## Computed volume per atom, density and lattice parameter c for a set of crystals of space group Pnnm

This section reports the volume per atom, density and lattice parameter c of 11 crystals of space group Pnnm. The values were calculated with the chgnet package, using CHGNet 0.3.0. The column of mean atomic mass is given for reference and follows from the formula alone.

```
crystal    volume per atom (Å³)  density (g/cm³)  c (Å)  mean atomic mass (u)
RuSe2                    19.009              7.5   3.73                    86
NiSb2                    21.634              7.7   3.95                   101
CuAuSn2                  21.646              9.5   4.25                   124
AlGaCu2O4                10.777              5.5   2.95                    36
FeSb2                    20.261              8.2   3.10                   100
PtGe2                    18.368             10.3   3.06                   113
Fe2C                      9.579              7.1   2.92                    41
RuP2                     15.034              6.0   3.05                    54
PtSi2                    16.172              8.6   2.82                    84
CoNiAs2                  14.155              7.8   3.60                    67
LaAuO2                   18.174              8.4   3.84                    92
```

Of the crystals listed, CuAuSn2 has the largest volume per atom, 21.646 Å³, and Fe2C has the smallest volume per atom, 9.579 Å³. When the crystals are compared in pairs, the one with the higher mean atomic mass usually also has the larger volume per atom. A counterexample is PtGe2, whose mean atomic mass (113 u) is higher than that of FeSb2 (100 u) but whose volume per atom (18.368 Å³) is smaller than the value for FeSb2 (20.261 Å³).